Listed below are the density of states near the Fermi level, volume per atom and density of 16 crystals that contain tantalum, as calculated with PBE in Quantum ESPRESSO.

```json
[
  {"crystal": "TaGe (zinc blende)", "DOS within 0.2 eV of the Fermi level (states/eV per atom)": 0.83, "volume per atom (Å³)": 25.0, "density (g/cm³)": 8.4},
  {"crystal": "Ta2Nb3P5 (Amm2)", "DOS within 0.2 eV of the Fermi level (states/eV per atom)": 0.20, "volume per atom (Å³)": 16.0, "density (g/cm³)": 8.3},
  {"crystal": "ZrTa2C3 (P-3m1)", "DOS within 0.2 eV of the Fermi level (states/eV per atom)": 0.30, "volume per atom (Å³)": 11.7, "density (g/cm³)": 11.5},
  {"crystal": "Ta2NbC3 (P-6)", "DOS within 0.2 eV of the Fermi level (states/eV per atom)": 0.66, "volume per atom (Å³)": 12.2, "density (g/cm³)": 11.1},
  {"crystal": "Ta2Sb (P6_3/mmc)", "DOS within 0.2 eV of the Fermi level (states/eV per atom)": 0.76, "volume per atom (Å³)": 19.3, "density (g/cm³)": 13.9},
  {"crystal": "MgTa2PbN4 (I-4m2)", "DOS within 0.2 eV of the Fermi level (states/eV per atom)": 0.42, "volume per atom (Å³)": 12.1, "density (g/cm³)": 11.2},
  {"crystal": "HfTa2Nb2C5 (R-3m)", "DOS within 0.2 eV of the Fermi level (states/eV per atom)": 0.28, "volume per atom (Å³)": 11.5, "density (g/cm³)": 11.4},
  {"crystal": "Ta2NbMoC4 (R3m)", "DOS within 0.2 eV of the Fermi level (states/eV per atom)": 0.39, "volume per atom (Å³)": 11.0, "density (g/cm³)": 11.3},
  {"crystal": "ScZrTaV (Pmm2)", "DOS within 0.2 eV of the Fermi level (states/eV per atom)": 1.08, "volume per atom (Å³)": 19.2, "density (g/cm³)": 7.9},
  {"crystal": "Ta2Nb3P5 (R-3m)", "DOS within 0.2 eV of the Fermi level (states/eV per atom)": 0.69, "volume per atom (Å³)": 16.3, "density (g/cm³)": 8.1},
  {"crystal": "TaMoCN (Pmm2)", "DOS within 0.2 eV of the Fermi level (states/eV per atom)": 0.12, "volume per atom (Å³)": 10.7, "density (g/cm³)": 11.7},
  {"crystal": "TaPb2BiO6 (P4/mmm)", "DOS within 0.2 eV of the Fermi level (states/eV per atom)": 0.16, "volume per atom (Å³)": 15.7, "density (g/cm³)": 9.5},
  {"crystal": "TaW2C3 (P-6m2)", "DOS within 0.2 eV of the Fermi level (states/eV per atom)": 0.36, "volume per atom (Å³)": 10.9, "density (g/cm³)": 14.9},
  {"crystal": "TaGe2B (R3m)", "DOS within 0.2 eV of the Fermi level (states/eV per atom)": 0.77, "volume per atom (Å³)": 16.3, "density (g/cm³)": 8.6},
  {"crystal": "TaMoC2 (P4/mmm)", "DOS within 0.2 eV of the Fermi level (states/eV per atom)": 0.47, "volume per atom (Å³)": 10.8, "density (g/cm³)": 11.5},
  {"crystal": "Ta3Si5Ge (Cm)", "DOS within 0.2 eV of the Fermi level (states/eV per atom)": 0.28, "volume per atom (Å³)": 15.0, "density (g/cm³)": 9.3}
]
```

Of all entries, TaW2C3 has the highest density (14.9 g/cm³) and ScZrTaV the lowest (7.9 g/cm³). Crystals with a larger volume per atom mostly have a lower density, though not every pair follows this. For Ta2Sb and Ta2NbC3 the tendency is reversed: volume per atom 19.3 Å³ against 12.2 Å³, density 13.9 g/cm³ against 11.1 g/cm³, so Ta2Sb has the larger volume per atom but the higher density. For Ta2Sb, the larger volume per atom is outweighed by heavier atoms: a mean atomic mass of 161 u against 82 u for Ta2NbC3. This is why Ta2Sb is the denser of the two. For the crystals that contain carbon, 7 in number, the mean density is 11.9 g/cm³. The rest come to 9.5 g/cm³. A close match in volume per atom does not mean a close match in density. TaW2C3 has 10.9 Å³ and TaMoC2 10.8 Å³, yet the density is 14.9 g/cm³ for the one and 11.5 g/cm³ for the other.